Calculated electron affinity, ionisation energy and minimum direct gap of films with (010) faces

These are calculated values, not measured ones: electron affinity, ionisation energy and minimum direct gap for 16 films with (010) faces, computed with r2SCAN using the unnamed code.

```
crystal           crystal structure             film  electron affinity (eV)  ionisation energy (eV)  minimum direct gap (eV)
Sc3AlN4(010)                   C2/m            6.2 Å                    2.17                    3.60                     1.71
SrCa4O5(010)                   C2/m            3.4 Å                    1.10                    3.79                     2.69
NaHO(010)                    P2_1/m            8.4 Å                    1.19                    4.47                     3.29
Si3Sn(010)                     Fmm2  9.6 Å, H-capped                    3.69                    4.64                     1.17
SiGe5(010)                     Imm2  6.0 Å, H-capped                    3.14                    4.81                     1.76
Zn2CdHg2Te5(010)               Imm2            6.7 Å                    3.85                    5.16                     1.31
ZnHg2Te3(010)                  Imm2           13.3 Å                    4.25                    5.17                     0.92
RuAs2(010)                     Pnnm           12.3 Å                    4.82                    5.26                     0.51
AlGa3As2P2(010)                  Cm            7.9 Å                    4.06                    5.51                     1.84
OsP2(010)                      Pnnm           11.8 Å                    4.83                    5.55                     0.77
SrSnS3(010)                    Pnma            7.7 Å                    4.19                    5.84                     1.65
ZnGaAgSe3(010)                   Cm            8.0 Å                    3.90                    5.88                     1.98
Ta2O5(010)                     Pmmn            6.6 Å                    3.45                    5.88                     3.48
ZnCd2Hg2S5(010)                  Cm            6.1 Å                    4.22                    5.98                     1.76
InAgS2(010)                  Pna2_1            8.2 Å                    4.45                    6.10                     1.65
TaAlO4(010)                    Pbcn           16.9 Å                    3.55                    7.35                     3.83
```

Of all entries, TaAlO4(010) has the largest minimum direct gap (3.83 eV), while the minimum direct gap of RuAs2(010) is smallest (0.51 eV). The minimum direct gap and the electron affinity tend to move in opposite directions in this table. ZnCd2Hg2S5(010) has a larger minimum direct gap than Si3Sn(010) (1.76 eV vs. 1.17 eV), yet the electron affinity of ZnCd2Hg2S5(010) is larger: 4.22 eV vs. 3.69 eV. Of these crystals, 4 contain oxygen. Their mean minimum direct gap is 3.32 eV, while the others have a mean of 1.42 eV.